# Films with (11-20) faces that contain tin: density of states near the Fermi level and work function

Calculations with PBE in GPAW supply the density of states near the Fermi level and work function of 10 films with (11-20) faces that contain tin, which the following table sets side by side. A prior relaxation with PBEsol fixes the crystal structures used here.

```
crystal            crystal structure                    film  DOS within 0.2 eV of the Fermi level (states/eV per atom)  work function (eV)
CoCuSn(11-20)               P6_3/mmc                   4.2 Å                                                        1.2                4.12
HfSn(11-20)                     R-3m                   9.6 Å                                                        0.8                3.55
AlAuSn2(11-20)                 P-3m1                   6.8 Å                                                        0.5                4.24
In3Au2Sn(11-20)                  R3m                   9.3 Å                                                        0.5                4.21
LiSn2As2(11-20)                    –  8 Å, Sn at the surface                                                        0.3                3.90
SiSn(11-20)                NiAs type                   7.6 Å                                                        0.5                4.45
CuSn(11-20)                NiAs type                   6.2 Å                                                        0.5                4.34
InAu2SnBi2(11-20)                R3m                   9.4 Å                                                        0.5                4.09
Li2CdGe2Sn(11-20)                R3m                   8.9 Å                                                        0.2                3.93
TiSnSe(11-20)                   P3m1                   5.0 Å                                                        0.9                4.02
```

The work functions scatter without a clear trend when we order the crystals by density of states near the Fermi level. No crystal here has a density of states near the Fermi level above that of CoCuSn(11-20), 1.2 states/eV per atom, and none falls below that of Li2CdGe2Sn(11-20), 0.2 states/eV per atom.